**Debye temperature and formation energy of crystals that contain tin from calculation**

Calculations with PET-OMAD-S in UPET 0.3.1 supply the Debye temperature and formation energy of the 9 crystals that contain tin gathered in the following table.

\begin{tabular}{lrrr}
\hline
crystal & structure & elastic Debye temperature (K) & formation energy (eV/atom) \\
\hline
Si2Ge3Sn & P3m1 & 305.5 & 0.073 \\
MgZnSn & half-Heusler & 241.2 & -0.132 \\
Cd3SnTe2Se2 & C2/m & 207.7 & -0.366 \\
HfPdSn & half-Heusler & 266.9 & -0.761 \\
Si3Sn & Fmm2 & 336.4 & 0.190 \\
Si3Ge2SnN8 & Pm & 590.0 & -0.566 \\
Cd3SnTe4 & I4/mmm & 197.2 & -0.281 \\
Sn3N4 & P31c & 370.2 & 0.202 \\
HfSi3GeSnN8 & Pm & 432.5 & -0.809 \\
\hline
\end{tabular}

No clear connection between the formation energy and the Debye temperature appears in these data.